The data set covers 7 crystals of space group C2/m. For each of them it gives the maximum atomic spin moment and mean nearest-neighbour distance, calculated with PBEsol using VASP.

```json
[
  {"crystal": "Al6WMo", "max. spin moment of an atom (μB)": 0.3, "mean nearest-neighbour distance (Å)": 2.6895},
  {"crystal": "CoNi2", "max. spin moment of an atom (μB)": 1.6, "mean nearest-neighbour distance (Å)": 2.4270},
  {"crystal": "Fe2SO", "max. spin moment of an atom (μB)": 3.0, "mean nearest-neighbour distance (Å)": 2.1683},
  {"crystal": "Ti2FeNi3O8", "max. spin moment of an atom (μB)": 2.7, "mean nearest-neighbour distance (Å)": 1.9343},
  {"crystal": "Li3Co2AgO6", "max. spin moment of an atom (μB)": 0.1, "mean nearest-neighbour distance (Å)": 1.9108},
  {"crystal": "V2Mn2O7", "max. spin moment of an atom (μB)": 4.1, "mean nearest-neighbour distance (Å)": 1.7986},
  {"crystal": "CuH4Cl2O2", "max. spin moment of an atom (μB)": 0.6, "mean nearest-neighbour distance (Å)": 1.3405}
]
```

Of all entries, V2Mn2O7 has the largest maximum atomic spin moment (4.1 μB) and Li3Co2AgO6 the smallest (0.1 μB). Knowing the mean nearest-neighbour distance of a crystal here says little about its maximum atomic spin moment. With mean nearest-neighbour distance values of 1.9343 Å and 1.9108 Å, Ti2FeNi3O8 and Li3Co2AgO6 are almost alike in this respect. Their maximum atomic spin moment, however, differs clearly, at 2.7 μB and 0.1 μB. Some of these crystals exist only on paper. The calculations do not tell whether all of them can be made.